## The formation energy and minimum direct gap of crystals of space group Cmmm that contain bromine

Using Quantum ESPRESSO 7.5 at the PBE level, the formation energy and minimum direct gap were worked out for 8 crystals of space group Cmmm that contain bromine, as the table shows.

| crystal | formation energy (eV/atom) | minimum direct gap (eV) |
|---|---|---|
| Cs4Br3Cl | −1.876 | 4.4 |
| In4Br3Cl | −0.734 | 1.1 |
| Ba2Br2O | −2.345 | 3.3 |
| K4Br3Cl | −1.803 | 4.0 |
| MgZnBr4 | −1.183 | 2.1 |
| Tl4Br3Cl | −0.933 | 2.0 |
| CuBiBr4 | −0.616 | 0.7 |
| KScBr4 | −1.804 | 2.4 |

No crystal in the table exceeded the minimum direct gap of Cs4Br3Cl, which came to 4.4 eV, and none fell below the 0.7 eV of CuBiBr4. Broadly, the crystals with the larger minimum direct gaps were those with the lower formation energies. A counterexample came from Cs4Br3Cl and Ba2Br2O: with 4.4 eV the minimum direct gap of Cs4Br3Cl was larger than the 3.3 eV of Ba2Br2O, but its formation energy of −1.876 eV/atom was higher than −2.345 eV/atom.